I have now computed Poisson's ratio, density, estimated Vickers hardness and transverse speed of sound for 8 crystals of space group Pm with PET-OMat-S, running UPET 0.3.1, and the results are collected in the following table.

```
crystal       Poisson's ratio  density (g/cm³)  estimated Vickers hardness (GPa)  transverse speed of sound (km/s)
In4Sb2AsP                0.27            5.203                              3.51                              2.11
In4SbAsP2                0.27            5.021                              3.82                              2.25
AlGaIn8As8P2             0.27            5.009                              4.31                              2.39
Si2Ge5C5                 0.21            4.941                             15.03                              4.49
AlGa5Sb3As2P             0.24            4.856                              5.06                              2.63
Si3Sn3N8                 0.31            4.826                              8.59                              3.43
Al2Ga2Sb2AsP             0.25            4.319                              4.88                              2.74
Al5GaSb3As2P             0.25            3.959                              5.12                              2.92
```

Among these results, Al5GaSb3As2P has the lowest density (3.959 g/cm³) and In4Sb2AsP the highest density (5.203 g/cm³). On the whole, a lower transverse speed of sound is mostly found in the crystals whose density is higher. I note an exception in Si2Ge5C5 compared with Al2Ga2Sb2AsP: its density is higher (4.941 g/cm³ versus 4.319 g/cm³), while its transverse speed of sound is higher (4.49 km/s versus 2.74 km/s).